## Computed values for films with (110) faces: ionisation energy and surface energy

Calculations with PBEsol in VASP give the ionisation energy and surface energy for each of the 21 films with (110) faces in the table.

| crystal | crystal structure | film | ionisation energy (eV) | surface energy (J/m²) |
|---|---|---|---|---|
| NbGaO4(110) | C2/m | 3.6 Å | 7.55 | 0.71 |
| YVO4(110) | I4_1/amd | 7.5 Å | 7.50 | 0.81 |
| TiO2(110) | rutile | 16.2 Å | 7.34 | 0.70 |
| NaLiCl2(110) | P4/mmm | 10.7 Å | 6.74 | 0.13 |
| In2Se3(110) | Imm2 | 7.7 Å | 5.92 | 0.38 |
| GaCuSe2(110) | I-42d | 4.0 Å | 5.61 | 0.36 |
| Cu2SiS3(110) | Cmc2_1 | 10.9 Å | 5.38 | 0.44 |
| BAs(110) | zinc blende | 6.7 Å | 5.25 | 1.68 |
| GaAs(110) | zinc blende | 4.0 Å | 5.22 | 0.56 |
| InTe(110) | C2/m | 16.6 Å | 5.15 | 0.27 |
| Ga2AsP(110) | I-42d | 17.7 Å | 5.08 | 0.80 |
| GaSb(110) | zinc blende | 4.3 Å | 4.83 | 0.47 |
| PbSe(110) | rock salt | 8.7 Å | 4.76 | 0.36 |
| CuSi2N3(110) | Cmc2_1 | 9.5 Å | 4.74 | 1.60 |
| Na2HF(110) | P4/mmm | 7.0 Å | 4.45 | 0.25 |
| Pb3TeSe2(110) | P2/m | 3.8 Å | 4.26 | 0.50 |
| Pb5TeS4(110) | I4/m | 6.7 Å | 4.25 | 0.37 |
| Mg3BN3(110) | P4/mmm | 4.4 Å | 4.22 | 0.83 |
| Sc3Ga2N5(110) | I4/mmm | 6.6 Å | 3.98 | 1.11 |
| YAl2N3(110) | Cmc2_1 | 5.0 Å | 3.51 | 1.68 |
| Ca2AuBi(110) | Heusler | 5.3 Å | 3.24 | 0.59 |

The surface energy of YVO4(110) (0.81 J/m²) is close to that of Ga2AsP(110) (0.80 J/m²). Their ionisation energy, however, differs clearly, at 7.50 eV against 5.08 eV. In this table, the surface energy and the ionisation energy show no clear relation to each other. The 4 crystals that contain nitrogen have a mean surface energy of 1.30 J/m². For the others, the mean is 0.55 J/m².